**Table of mean nearest-neighbour distance and density for crystals of four elements**

The table below covers 12 crystals of four elements. Its columns give the mean nearest-neighbour distance and density. None of these values was measured. They come from SevenNet-0 calculations in SevenNet. The mean atomic mass is listed for comparison. It is worked out from the formula alone.

```
crystal      structure  mean atomic mass (u)  mean nearest-neighbour distance (Å)  density (g/cm³)
ScAlMgO4           R3m                 22.89                                 1.94              3.4
CaPbB4C4          I422                 33.86                                 1.79              4.8
La2Ti3PdO10      I-4m2                 42.99                                 2.01              5.6
Li3TaTe4O12         P1                 45.21                                 1.92              5.1
Li2Ga2TeS3          C2                 47.14                                 2.39              3.5
ZrHfVN3           P3m1                 60.45                                 2.18              9.3
Zr3Hf2AlN6          C2                 61.81                                 2.17              8.8
FeRuBi2O6           R3                 67.09                                 2.10              8.5
Zn6Hg2SeS7        P3m1                 68.55                                 2.39              5.1
Hf2TiVSi4           Pm                 71.02                                 2.51              7.5
V4Fe4Bi3Sb       P-43m                 97.99                                 2.55              9.4
NaBiTeSe           R3m                109.64                                 3.07              6.0
```

- Compare the mean nearest-neighbour distance with the mean atomic mass. On the whole, a larger mean nearest-neighbour distance comes with a higher mean atomic mass.
- Li2Ga2TeS3 and FeRuBi2O6 break the pattern. Li2Ga2TeS3 has the larger mean nearest-neighbour distance, at 2.39 Å against 2.10 Å. Its mean atomic mass, 47.14 u, is lower than the 67.09 u of FeRuBi2O6.
- The mean nearest-neighbour distance spans a range from 1.79 Å for CaPbB4C4 to 3.07 Å for NaBiTeSe.